The following values of maximum atomic spin moment and mean nearest-neighbour distance were obtained from PBE calculations in the unnamed code for 6 crystals that contain silicon.

```
crystal       structure  max. spin moment of an atom (μB)  mean nearest-neighbour distance (Å)
Fe3Co4Ni2Si3      P-3m1                             2.762                               2.4176
FeSi             P6/mmm                             1.243                               2.3887
TiSi2GeSn2C2       P3m1                             1.226                               2.2168
Co3NiSiGe            Pm                             0.774                               2.3436
FeCo3Si3Ge           R3                             0.497                               2.3205
CoSi               Pnma                             0.299                               2.2817
```

The mean nearest-neighbour distance is largest for Fe3Co4Ni2Si3, at 2.4176 Å, and smallest for TiSi2GeSn2C2, at 2.2168 Å. As a general tendency, the mean nearest-neighbour distance is larger where the maximum atomic spin moment is larger. One exception concerns TiSi2GeSn2C2 and FeCo3Si3Ge. The maximum atomic spin moment is larger for TiSi2GeSn2C2 (1.226 μB) than for FeCo3Si3Ge (0.497 μB), while the mean nearest-neighbour distance of TiSi2GeSn2C2, at 2.2168 Å, is smaller than that of FeCo3Si3Ge, at 2.3205 Å. Calculations of this kind do not show whether all of these crystals can be made, and some of them exist only on paper.